## Densities of states near the Fermi level of crystals of space group P-6m2

For 15 crystals of space group P-6m2, densities of states near the Fermi level were computed at the revPBE level with FLEUR, as listed below. Geometry relaxation was done separately, with PBEsol. Mean atomic mass comes from the formula, not from the calculations.

| crystal | mean atomic mass (u) | DOS within 0.2 eV of the Fermi level (states/eV per atom) |
|---|---|---|
| Al2Co3Ir3 | 100.9 | 1.42 |
| Al2Co3Ru3 | 66.7 | 1.20 |
| CoNiPd2Ge2 | 79.3 | 0.59 |
| TaNi6W | 89.6 | 0.58 |
| Ni2SnBi | 111.3 | 0.54 |
| NiAuPd2Ge2 | 102.3 | 0.52 |
| NiPd2PtGe2 | 102.0 | 0.51 |
| MgCuO2 | 30.0 | 0.45 |
| Au2SnBi | 180.4 | 0.42 |
| Cu2SnBi | 113.7 | 0.39 |
| TaW2C3 | 97.4 | 0.34 |
| Ti4AlGaC2 | 39.0 | 0.34 |
| NbW2CN2 | 83.4 | 0.29 |
| Hf4AlGaC2 | 104.3 | 0.29 |
| NbMo2CN2 | 54.1 | 0.29 |

With mean atomic masses of 100.9 u and 102.0 u, Al2Co3Ir3 and NiPd2PtGe2 are almost equal in mean atomic mass, while their densities of states near the Fermi level of 1.42 states/eV per atom and 0.51 states/eV per atom differ clearly. No clear relation between mean atomic mass and density of states near the Fermi level appears in this table. For the remaining entries the mean density of states near the Fermi level is 0.41 states/eV per atom, against 1.07 states/eV per atom for the 3 that contain cobalt.